For 19 crystals of space group P-3m1 I ran SevenNet-0+D3(BJ) calculations in SevenNet. The table gives the resulting elastic constant C44, density and elastic constant C11. Calculations of this kind do not show whether all of these crystals can be made. Some exist only on paper.

\begin{tabular}{lrrr}
\hline
crystal & C44 (GPa) & density (g/cm³) & C11 (GPa) \\
\hline
GaInCu2O4 & 10.85 & 6.242 & 166 \\
Ba3ZrSn2O9 & 88.62 & 6.684 & 261 \\
Ga2InBiO6 & 79.18 & 7.357 & 207 \\
Ba3ZrHf2O9 & 104.71 & 7.520 & 292 \\
Rb2BaMgP2O8 & 25.14 & 4.410 & 143 \\
ScGaCu2O4 & 12.81 & 5.325 & 179 \\
LaYAl2O6 & 107.76 & 4.949 & 187 \\
K2BaMgP2O8 & 36.96 & 3.843 & 157 \\
Ba3ZrPb2O9 & 73.41 & 7.424 & 202 \\
Zr2TiVS8 & 10.51 & 3.837 & 116 \\
BaSr2MgGe2O8 & 46.27 & 5.147 & 155 \\
K3NaTe2O8 & 6.81 & 3.529 & 52 \\
K3NaSe2O8 & 15.46 & 3.128 & 60 \\
In2SeS & 8.10 & 5.054 & 74 \\
AlInCu2O4 & 13.74 & 5.840 & 173 \\
MgB2F8 & 23.93 & 2.551 & 93 \\
In2TeSe & 2.23 & 5.561 & 51 \\
Ca2NF & 6.73 & 3.031 & 140 \\
AlGa2InO6 & 91.51 & 5.806 & 266 \\
\hline
\end{tabular}

The elastic constant C44 ranges from 2.23 GPa for In2TeSe to 107.76 GPa for LaYAl2O6. Crystals with a higher elastic constant C44 mostly have a higher elastic constant C11 too.

One exception: Rb2BaMgP2O8 has a higher elastic constant C44 than ScGaCu2O4, 25.14 GPa against 12.81 GPa, but its elastic constant C11 is lower, 143 GPa against 179 GPa. The 14 crystals that contain oxygen have a mean elastic constant C44 of 50.95 GPa. The others average 10.30 GPa.